So we have 6 films with (001) faces. For each, the table shows the work function and density of states near the Fermi level, calculated with PBE+D3(BJ). The code was VASP 6.6.1. Structures first, then these numbers. The structures were relaxed with PBEsol.

```
crystal       crystal structure                     film  work function (eV)  DOS within 0.2 eV of the Fermi level (states/eV per atom)
BaSi(001)                  Cmcm                   10.2 Å                2.53                                                        0.8
Al2Cu3(001)                C2/m                    8.5 Å                4.33                                                        0.3
Ag2AuO6(001)                  –   7 Å, Ag at the surface                6.54                                                        1.5
SnBi(001)                     –  10 Å, Sn at the surface                3.98                                                        0.6
AuO2(001)                     –   7 Å, Au at the surface                6.40                                                        1.1
Cu2AuO6(001)                  –   7 Å, Cu at the surface                6.76                                                        1.8
```

Now compare the work function with the density of states near the Fermi level. A larger work function mostly comes with a higher density of states near the Fermi level. But look at Al2Cu3(001) and BaSi(001). Al2Cu3(001) has the larger work function, 4.33 eV against 2.53 eV. Yet its density of states near the Fermi level is lower: 0.3 states/eV per atom against 0.8 states/eV per atom. The work function runs from 2.53 eV for BaSi(001) up to 6.76 eV for Cu2AuO6(001). Mean work function: 6.57 eV for the 3 crystals that contain oxygen, 3.61 eV for the others.